# Crystals of three elements and their calculated maximum atomic spin moment, maximum atomic orbital moment and density of states near the Fermi level

We calculated the maximum atomic spin moment, maximum atomic orbital moment and density of states near the Fermi level of 10 crystals of three elements with PBEsol+SOC as implemented in VASP, and the table that follows reports the values obtained. Before these calculations, the crystal structures had been relaxed with r2SCAN. No calculation was needed for the mean atomic mass, which is obtained directly from the chemical formula.

| crystal | structure | max. spin moment of an atom (μB) | max. orbital moment of an atom (μB) | DOS within 0.2 eV of the Fermi level (states/eV per atom) | mean atomic mass (u) |
|---|---|---|---|---|---|
| Fe2IrSn | F-43m | 2.869 | 0.083 | 0.6 | 105.66 |
| HfTiCl6 | Fm-3m | 1.411 | 0.073 | 0.6 | 54.88 |
| NiMoO3 | R-3 | 1.094 | 0.103 | 0.4 | 40.53 |
| TiVO4 | I-4m2 | 0.933 | 0.049 | 0.5 | 27.13 |
| CoPtH6 | R-3 | 0.841 | 0.025 | 0.2 | 32.51 |
| NiCuO2 | R-3m | 0.768 | 0.061 | 0.5 | 38.56 |
| NiAuO2 | R-3m | 0.743 | 0.059 | 0.6 | 71.92 |
| LiNiO2 | R-3m | 0.730 | 0.061 | 0.5 | 24.41 |
| CoNiSe2 | R-3m | 0.542 | 0.153 | 0.9 | 68.89 |
| SrCuO2 | Cmcm | 0.175 | 0.020 | 0.7 | 45.79 |

Crystals with a higher density of states near the Fermi level tend to have a higher mean atomic mass as well, although the trend is not strict. An exception to the trend appears when TiVO4 is compared with NiMoO3. The density of states near the Fermi level of TiVO4, 0.5 states/eV per atom, is higher than that of NiMoO3, 0.4 states/eV per atom, and still its mean atomic mass is lower, 27.13 u against 40.53 u. A second departure from this tendency appears for LiNiO2 and CoPtH6: although LiNiO2 has the higher density of states near the Fermi level (0.5 states/eV per atom against 0.2 states/eV per atom), its mean atomic mass of 24.41 u is lower than the 32.51 u found for CoPtH6. Within the table, CoNiSe2 has the highest density of states near the Fermi level, at 0.9 states/eV per atom, while CoPtH6 has the lowest, at 0.2 states/eV per atom.